Crystals of space group R3m: volume per atom, effective hole mass and band gap

Calculated values of volume per atom, effective hole mass and band gap for 6 crystals of space group R3m follow. Method: revPBE, program: GPAW 26.7.0.

| crystal | volume per atom (Å³) | hole mass (mₑ) | band gap (eV) |
|---|---|---|---|
| Al3GaSb3As | 28.92 | 0.12 | 0.3 |
| Al3GaSbAs3 | 25.66 | 0.15 | 0.6 |
| MgPbTeSe | 28.78 | 0.29 | 0.6 |
| MgPbSeS | 24.39 | 0.32 | 0.9 |
| ZnSiN2 | 10.99 | 0.49 | 0.5 |
| KNbS3 | 25.09 | 0.73 | 0.7 |

The effective hole mass is largest for KNbS3 at 0.73 mₑ and smallest for Al3GaSb3As at 0.12 mₑ. As a rule, the entries with larger effective hole masses show smaller volumes per atom. Compare MgPbTeSe with Al3GaSbAs3: effective hole mass 0.29 mₑ and 0.15 mₑ, volume per atom 28.78 Å³ and 25.66 Å³. Here the larger effective hole mass comes with the larger volume per atom.